**Minimum direct gap, formation energy and lattice parameter a for a set of crystals with the zinc-blende structure**

Table 1 lists the minimum direct gap, formation energy and lattice parameter a of 8 crystals with the zinc-blende structure, calculated at the PBE level with Quantum ESPRESSO 7.5.

```
crystal  minimum direct gap (eV)  formation energy (eV/atom)   a (Å)
RuGe                        0.33                       0.536  5.4928
RuSi                        0.43                       0.285  5.3157
TiC                         0.46                      -0.227  4.7287
BP                          3.40                      -0.428  4.5465
ZnS                         2.01                      -0.815  5.4517
BN                          8.79                      -1.205  3.6242
LiCl                        5.95                      -1.883  5.5187
CsCl                        4.56                      -1.932  7.8123
```

With few exceptions, the minimum direct gap is smaller where the formation energy is higher. For BN and CsCl, the trend does not hold: the formation energy is -1.205 eV/atom for BN and -1.932 eV/atom for CsCl, whereas the minimum direct gap is 8.79 eV and 4.56 eV, respectively, so the minimum direct gap of BN is larger. At 0.536 eV/atom, the formation energy of RuGe is the highest in the table. That of CsCl, -1.932 eV/atom, is the lowest.